For this part of the report we calculated the maximum gap near the Fermi level and maximum atomic spin moment of 10 point defects in crystals that contain scandium using LDA in VASP, and the results are collected in the table. The geometries were relaxed first, using PBEsol, and then kept fixed for these calculations.

| crystal | crystal structure | defect | max. gap near the Fermi level (eV) | max. spin moment of an atom (μB) |
|---|---|---|---|---|
| NaScO2 | R-3m | Pb-doped, cell of 28 atoms | 2.1 | 0.21 |
| ScAl3O6 | R3 | Al vacancy (site 3 of 3), cell of 39 atoms | 4.9 | 0.28 |
| LuScSi2O7 | C2 | Sb-doped, cell of 44 atoms | 2.0 | 0.21 |
| ScInSi2O7 | C2 | Ga-doped, cell of 33 atoms | 3.3 | 0.30 |
| ScGaO3 | R3c | Sc vacancy, cell of 39 atoms | 3.5 | 0.38 |
| ScInCdO4 | R3m | far pair of N dopants, cell of 28 atoms | 0.5 | 0.46 |
| Sc2O3 | P-3m1 | 11.1% N | 2.6 | 0.44 |
| ScAl2N3 | P6_3mc | Hg-doped, cell of 36 atoms | 2.6 | 0.15 |
| ScAlCdO4 | R3m | Cd-on-Sc antisite, cell of 28 atoms | 1.9 | 0.11 |
| Sc2AlGaO6 | R3 | Sc vacancy (site 1 of 2), cell of 39 atoms | 4.3 | 0.32 |

ScInCdO4 (far pair of N dopants) comes out with the largest maximum atomic spin moment in the table, 0.46 μB, while the Cd-on-Sc antisite in ScAlCdO4 has the smallest, 0.11 μB. We looked for a link between the maximum gap near the Fermi level and the maximum atomic spin moment, but in this table there is no clear one.